### Band gaps for a set of crystals of space group I-42m

Given: the band gaps of 9 crystals of space group I-42m, as calculated with mBJ in VASP. All crystal structures had first been relaxed with PBE. Unlike the other columns, the mean atomic mass comes from the formula, not from the calculations.

```
crystal     mean atomic mass (u)  band gap (eV)
ZrSn3O8                    47.95            3.0
Al4BiSb2As                 79.42            1.3
Li3PS4                     22.50            3.9
ScAlIn2N4                  44.70            2.6
SrTi2SnO6                  39.81            1.6
ZnCu2GeSe4                 72.62            0.3
NaAg2SbS4                  61.09            1.5
AlIn2AsN4                  48.45            0.3
SrZrAl2O6                  32.88            3.8
```

The mean atomic mass of ZrSn3O8, 47.95 u, is close to that of AlIn2AsN4, 48.45 u. The band gap is not: 3.0 eV for ZrSn3O8, 0.3 eV for AlIn2AsN4. Where the mean atomic mass is higher, the band gap tends to be smaller. ZrSn3O8 and SrTi2SnO6 go against it. Although the mean atomic mass of ZrSn3O8 (47.95 u) is higher than that of SrTi2SnO6 (39.81 u), its band gap (3.0 eV) is larger than the 1.6 eV of SrTi2SnO6.

Some of these crystals exist only on paper, and calculations like these do not show which can be made.